**Calculated maximum shift of a host atom, defect formation energy and outward shift of the neighbours, oxygen vacancies**

For 6 oxygen vacancies, the maximum shift of a host atom, defect formation energy and outward shift of the neighbours were calculated with MACE-MPA-0 in MACE and collected in the table below.

```
crystal     crystal structure                                                              defect  max. shift of a host atom (Å)  defect formation energy (eV)  mean outward shift of neighbours (Å)
Ti3GeO8                    Pm                           O vacancy (site 4 of 8), cell of 23 atoms                          1.403                         3.821                                  0.14
Mg2Al3GaO8                 Cm                           O vacancy (site 8 of 8), cell of 27 atoms                          0.760                         5.753                                 -0.19
Ba2NaOsO6               Fm-3m                                         O vacancy, cell of 29 atoms                          0.667                         2.920                                  0.17
MgZn3O4                 Pm-3m                 O vacancy (next to 2 Mg and 4 Zn), cell of 31 atoms                          0.152                         5.277                                 -0.06
ZrHfO4                   P2_1                           O vacancy (site 3 of 4), cell of 23 atoms                          0.137                         6.087                                  0.08
SnO2                 P4_2/mnm  O vacancy, +3% biaxial strain in the (001) plane, cell of 23 atoms                          0.124                         4.276                                 -0.01
```

The outward shift of the neighbours ranged from -0.19 Å for the O vacancy in Mg2Al3GaO8 to 0.17 Å for the O vacancy in Ba2NaOsO6. Where the outward shift of the neighbours was larger, the defect formation energy was mostly lower. Not every pair followed it. The O vacancy in ZrHfO4 had a larger outward shift of the neighbours than the O vacancy in MgZn3O4 (0.08 Å against -0.06 Å), but a defect formation energy of 6.087 eV, which was higher than the 5.277 eV of the O vacancy in MgZn3O4.

Only neutral defects were considered, and each energy assumes that atoms were exchanged with the pure elements.